Calculated maximum gap near the Fermi level, defect formation energy, maximum shift of a host atom and outward shift of the neighbours for point defects in crystals that contain lithium

For this table we calculated the maximum gap near the Fermi level, defect formation energy, maximum shift of a host atom and outward shift of the neighbours of 7 point defects in crystals that contain lithium, using PBE as implemented in GPAW 26.7.0.

```
crystal   crystal structure                                                                            defect  max. gap near the Fermi level (eV)  defect formation energy (eV)  max. shift of a host atom (Å)  mean outward shift of neighbours (Å)
Li2Se          antifluorite                                                      Se vacancy, cell of 47 atoms                                1.57                          4.50                            0.0                                −0.026
KLi2PS4               I-42m                                                 S-on-P antisite, cell of 32 atoms                                0.95                          3.48                            0.1                                 0.096
Li2S                   Immm       Li-on-S antisite, +3.6% biaxial strain in the (110) plane, cell of 24 atoms                                0.87                          2.31                            0.2                                 0.172
LiGaSeS                P3m1                                                      Li vacancy, cell of 35 atoms                                0.89                          2.39                            0.2                                −0.011
Li4BrCl3               Cmmm                       Cl-on-Li antisite (next to 1 Br and 5 Cl), cell of 32 atoms                                3.22                          4.50                            0.6                                 0.181
K4Li2AsP               Amm2  K vacancy (site 2 of 2), −3% biaxial strain in the (001) plane, cell of 31 atoms                                0.89                          1.24                            0.7                                −0.128
LiGaAsI                 R3m                                                I-on-Li antisite, cell of 28 atoms                                0.62                          1.71                            1.0                                 0.329
```

Of all entries, the I-on-Li antisite in LiGaAsI has the smallest maximum gap near the Fermi level and the Cl-on-Li antisite in Li4BrCl3 the largest, at 0.62 eV and 3.22 eV respectively. Looking at maximum gap near the Fermi level and defect formation energy side by side, most crystals with a larger maximum gap near the Fermi level also show a higher defect formation energy. The trend does not hold for the K vacancy in K4Li2AsP and the Li-on-S antisite in Li2S. The K vacancy in K4Li2AsP has a larger maximum gap near the Fermi level than the Li-on-S antisite in Li2S (0.89 eV and 0.87 eV). Its defect formation energy of 1.24 eV is still lower than the 2.31 eV of the Li-on-S antisite in Li2S.